Calculated longitudinal speed of sound, density of states near the Fermi level and volume per atom for crystals that contain rhodium

The following values of longitudinal speed of sound, density of states near the Fermi level and volume per atom were obtained by calculation for 13 crystals that contain rhodium. All calculations used PBE as implemented in CP2K.

```
crystal   structure  longitudinal speed of sound (km/s)  DOS within 0.2 eV of the Fermi level (states/eV per atom)  volume per atom (Å³)
AlRh      CsCl type                                 6.3                                                        0.3                13.584
Al3RhN        Pm-3m                                 6.4                                                        0.3                12.350
Al2RhRu     Heusler                                 6.7                                                        0.3                13.525
Al2CuRh      P4/mmm                                 5.9                                                        0.3                13.531
Al2CuRh        P2/m                                 5.8                                                        0.3                13.992
AlCuRh         Pmmm                                 5.4                                                        0.4                16.407
LiIn2Rh     Heusler                                 4.1                                                        0.4                17.612
Al2NiRh      P4/mmm                                 6.3                                                        0.4                12.902
YRh       CsCl type                                 4.4                                                        0.5                20.267
TaRh3    Cu3Au type                                 5.8                                                        0.6                14.776
RhRu3    Cu3Au type                                 6.8                                                        1.0                14.002
RhRu3N        Pm-3m                                 6.5                                                        1.1                12.807
Rh3Ge    Cu3Au type                                 5.1                                                        1.3                14.415
```

The highest longitudinal speed of sound in the table is that of RhRu3, at 6.8 km/s, and the lowest is that of LiIn2Rh, at 4.1 km/s. As a tendency, the crystals whose volume per atom is larger show a lower longitudinal speed of sound. RhRu3 and Al2NiRh do not follow the tendency. The volume per atom is 14.002 Å³ for RhRu3 and 12.902 Å³ for Al2NiRh, so larger for RhRu3, while the longitudinal speed of sound of RhRu3 (6.8 km/s) is higher than that of Al2NiRh (6.3 km/s). For the 3 entries that contain ruthenium, the mean longitudinal speed of sound comes to 6.7 km/s. The rest of the table averages 5.5 km/s.

It is known that PBE slightly overestimates volumes, so the densities obtained are slightly underestimated.